Listed below are 18 crystals of space group I4/mmm that contain oxygen together with their elastic constant C11 and Debye temperature. These values were obtained from calculations with SevenNet-l3i5 performed in SevenNet.

| crystal | C11 (GPa) | elastic Debye temperature (K) |
|---|---|---|
| Mg4CdO5 | 269.44 | 631.15 |
| Mg3Cu2O5 | 274.27 | 589.44 |
| Sr2SiO4 | 190.97 | 534.89 |
| Zr2TiN2O | 315.20 | 530.87 |
| Na2BeO2 | 79.49 | 452.47 |
| Zn2CuO3 | 258.61 | 424.81 |
| Hf2TiN2O | 325.73 | 409.62 |
| Sr2Ti2P2OF2 | 163.56 | 391.27 |
| Eu3In2O5F2 | 151.65 | 292.59 |
| Mg4Sb2O | 100.97 | 281.36 |
| La2AsO2 | 105.22 | 256.49 |
| Ba2Sr2P2O | 98.00 | 247.40 |
| Na2PbO2 | 60.02 | 231.64 |
| Ca5Te4O | 60.56 | 228.35 |
| La2ScO2 | 73.23 | 224.69 |
| Sr4Sb2O | 65.35 | 210.14 |
| Ba5Se4O | 60.94 | 196.72 |
| In2TeO2 | 121.84 | 193.15 |

Crystals with a higher elastic constant C11 generally also had a higher Debye temperature. A comparison of In2TeO2 and Na2PbO2 gave a contrary result: In2TeO2 had a higher elastic constant C11 (121.84 GPa, against 60.02 GPa for Na2PbO2), but its Debye temperature was lower (193.15 K, against 231.64 K). Of the crystals in the table, Hf2TiN2O had the highest elastic constant C11, at 325.73 GPa, and Na2PbO2 the lowest, at 60.02 GPa.